Work function and surface energy of films with (101) faces

The following table holds calculated work function and surface energy for 6 films with (101) faces. We run all calculations with r2SCAN+SOC in the unnamed plane-wave code.

| crystal | crystal structure | film | work function (eV) | surface energy (J/m²) |
|---|---|---|---|---|
| La2BiTe(101) | I4_1/amd | 11.6 Å | 3.169 | 0.752 |
| Ta3WMo2(101) | P4/mmm | 9.1 Å | 3.818 | 3.373 |
| Mg2Pt(101) | I4/mcm | 18.9 Å | 3.903 | 1.237 |
| Mg2TaPt3(101) | P4/mmm | 11.1 Å | 4.243 | 1.936 |
| TaSn2(101) | I4/mcm | 10.8 Å | 4.362 | 1.060 |
| WGe2(101) | I4/mmm | 12.3 Å | 4.924 | 1.481 |

Sorting by surface energy does not bring the work function values into any clear order.